## Calculated values of change in volume per atom, maximum atomic spin moment and distance to the site's neighbours for point defects in crystals that contain indium

In the table that follows, 11 point defects in crystals that contain indium are listed together with their change in volume per atom, maximum atomic spin moment and distance to the site's neighbours. These values were not measured but calculated, with PBEsol in VASP 6.6.1.

| crystal | crystal structure | defect | change in volume (%) | max. spin moment of an atom (μB) | mean distance to neighbours (Å) |
|---|---|---|---|---|---|
| InBO3 | R-3c | 16.7% N | 2.3 | 0.549 | 1.451 |
| In2Si2O7 | C2/m | 14.3% N | 1.8 | 0.496 | 1.677 |
| ScInSi2O7 | C2 | 7.14% N | 0.9 | 0.496 | 1.679 |
| Ga3InN4 | P3m1 | 8.33% Mn | 0.2 | 3.465 | 1.974 |
| InAlN2 | P3m1 | Co-doped, cell of 36 atoms | 0.2 | 2.618 | 1.997 |
| ScInCu2O4 | P2/m | Pd-doped, cell of 32 atoms | 0.1 | 0.392 | 1.999 |
| In6WO12 | R-3 | 4.17% N | 0.5 | 0.484 | 2.215 |
| AlGaIn2O6 | R3 | Pb-doped, cell of 40 atoms | 1.5 | 0.205 | 2.332 |
| InAs | zinc blende | 6.25% Nb | -0.5 | 1.103 | 2.528 |
| Cs2InAgBr6 | Fm-3m | 8.33% Se | -0.2 | 0.354 | 2.613 |
| InFe3C | Pm-3m | 25% Al | -2.0 | 1.113 | 2.623 |

Between the change in volume per atom and the maximum atomic spin moment, no clear relation could be made out for these crystals. The largest maximum atomic spin moment in the table was that of Ga3InN4 with 8.33% Mn, 3.465 μB, and the smallest was that of Pb-doped AlGaIn2O6, 0.205 μB.